Elemental crystals: calculated volume per atom and density

The table below lists the volume per atom and density of 16 elemental crystals, calculated with PBE+D3 in CP2K 2026.2.

| crystal | volume per atom (Å³) | density (g/cm³) |
|---|---|---|
| Au (bcc) | 17.4 | 18.77 |
| As (bcc) | 18.7 | 6.66 |
| Ga (Cmce) | 20.0 | 5.80 |
| As (C2/m) | 20.1 | 6.18 |
| Cd (hcp) | 22.2 | 8.42 |
| Se (Pm-3m) | 22.3 | 5.88 |
| Se (Pbam) | 22.5 | 5.83 |
| Mg (R-3m) | 22.8 | 1.77 |
| Cd (R-3m) | 23.4 | 7.98 |
| In (R-3m) | 27.1 | 7.02 |
| Sn (bcc) | 27.5 | 7.16 |
| Lu (hcp) | 27.7 | 10.49 |
| Hg (P6/mmm) | 28.4 | 11.72 |
| Sn (Pm-3m) | 29.6 | 6.66 |
| Te (Pm-3m) | 32.6 | 6.50 |
| Bi (Pm-3m) | 34.7 | 9.99 |

Sorting by volume per atom does not bring the densities into any recognisable pattern. The relation used throughout: density = mean atomic mass / volume per atom. Mass in u and volume in Å³ give g/cm³ after multiplication by 1.6605. Of all entries, Bi has the largest volume per atom at 34.7 Å³, while Au has the smallest at 17.4 Å³.